Using HISS in the unnamed plane-wave code, we calculated the density and volume per atom of 16 crystals that contain tin, and the results are collected in the table below. The mean atomic mass in the table is not a calculated result, but follows directly from each formula.

```
crystal	structure	density (g/cm³)	volume per atom (Å³)	mean atomic mass (u)
SnO2	rutile	7.092	11.763	50
V6GeSn	Pm-3	7.463	13.823	62
V12AlSn3	Fm-3	7.180	14.374	62
V3Sn	Pm-3n	7.707	14.627	68
Sn2Se3S	Fmm2	5.644	24.831	84
CoSn2	I4/mcm	9.473	17.316	99
In2Cu2SnSb	P-4m2	7.562	21.856	100
NiCuAg2Sn4	C2/m	8.323	20.272	102
CdAg2SnTe3S	Cc	5.736	31.184	108
SnPb3S4	C2/m	6.971	25.862	109
RuSn2	I4/mcm	9.874	18.975	113
Ag2HgSnTe3S	Cc	6.335	31.122	119
CoAuSn4	P4/mmm	9.397	21.521	122
Sn2Pb3Se5	R-3m	7.354	28.313	125
CoSnPb	Ima2	11.447	18.609	128
SnPb3Se4	C2/m	7.662	28.611	132
```

No crystal in the table has a volume per atom above that of CdAg2SnTe3S, which comes to 31.184 Å³, and none falls below that of SnO2, at 11.763 Å³. The volume per atom and the mean atomic mass move together for most of these crystals, a larger volume per atom generally coming with a higher mean atomic mass. The comparison of CdAg2SnTe3S with CoSnPb goes against the trend. With 31.184 Å³ to 18.609 Å³, CdAg2SnTe3S has the larger volume per atom, but with 108 u to 128 u, its mean atomic mass is the lower of the two.